## Crystals that contain oxygen: density and minimum optical phonon frequency

Using SIESTA 5.4.2 with AM05, the density and minimum optical phonon frequency were calculated for 11 crystals that contain oxygen, and the results are collected in the table below.

```
crystal             structure  density (g/cm³)  min. optical phonon at Γ (cm⁻¹)
WGeO4                    Cmmm             8.45                               90
HfWO4                  P4/mmm            11.54                               70
ZnCdO2                   P3m1             6.21                               69
RbZn2BCl2O3               R32             2.92                               41
RbZn2BH2O3                R32             3.45                               23
Na3AgO2                  R-3m             2.92                              −48
Ba2YNbO6                Fm-3m             6.09                              −74
HfPbO3       cubic perovskite            10.27                              −89
CsLiWO4                 F-43m             4.28                              −91
ZrTiPb2O6              P4/mmm             8.10                             −219
MgHfTiPbO6              F-43m             7.29                             −254
```

With 70 cm⁻¹ and 69 cm⁻¹, HfWO4 and ZnCdO2 are very close in minimum optical phonon frequency. Their density, however, is 11.54 g/cm³ for HfWO4 and 6.21 g/cm³ for ZnCdO2. Comparing the minimum optical phonon frequency with the density does not show a clear pattern in this table. The table uses negative numbers to mark imaginary phonon frequencies. When such a frequency appears, the structure cannot be stable in this form. These results do not show whether each crystal can be produced in practice, and some of the structures exist only on paper.